A table of electron affinity, band gap and ionisation energy for films with (010) faces that contain oxygen

For 19 films with (010) faces that contain oxygen, the following table gives the electron affinity, band gap and ionisation energy as calculated with LDA in SIESTA. The atomic positions and cell shapes were relaxed in advance, using PBEsol.

```
crystal	crystal structure	film	electron affinity (eV)	band gap (eV)	ionisation energy (eV)
NbAlO4(010)	Pnc2	4.6 Å	5.09	3.808	8.9
SiO2(010)	Cc	4.4 Å	3.11	5.526	8.6
TiGeO4(010)	Cmmm	12.9 Å	6.71	1.229	7.9
SiGeO4(010)	Cmmm	9.2 Å	5.90	1.933	7.8
YTaO4(010)	P2/c	10.8 Å	3.80	4.007	7.8
ZrHfO4(010)	Pc	15.1 Å	3.82	3.394	7.2
HfSnO4(010)	Cmmm	10.2 Å	6.08	1.107	7.2
ZrO2(010)	Pca2_1	15.2 Å	3.87	3.300	7.2
NbVO5(010)	Cm	3.7 Å	4.87	2.159	7.0
Ge2N2O(010)	Cmc2_1	5.8 Å	5.04	1.522	6.6
SiGeN2O(010)	Cc	5.6 Å	4.49	2.062	6.6
Na2SO4(010)	Fddd	7.3 Å	2.18	4.228	6.4
HfZn2SnO6(010)	P2_1/c	5.4 Å	4.68	1.694	6.4
MgZn3O4(010)	Cm	8.1 Å	4.32	1.867	6.2
Cd2SnO4(010)	Pbam	14.9 Å	5.67	0.508	6.2
Y2Hf2O7(010)	C2/m	9.4 Å	2.26	3.583	5.8
Ta2O5(010)	Pmmn	6.5 Å	4.08	1.705	5.8
AuBiO3(010)	Ama2	19.8 Å	5.10	0.589	5.7
HfO2(010)	P2_1/c	7.7 Å	1.62	2.254	3.9
```

As a rule of thumb, the band gap tends to be smaller where the electron affinity is larger. There are exceptions. Not every crystal fits, though. NbAlO4(010) has a larger electron affinity than Ta2O5(010) (5.09 eV against 4.08 eV), yet a larger band gap (3.808 eV against 1.705 eV). Looking down the band gap column, the largest value belongs to SiO2(010) (5.526 eV) and the smallest to Cd2SnO4(010) (0.508 eV). Compare NbAlO4(010) with AuBiO3(010): the electron affinity is almost equal, 5.09 eV against 5.10 eV, while the band gap is 3.808 eV against 0.589 eV.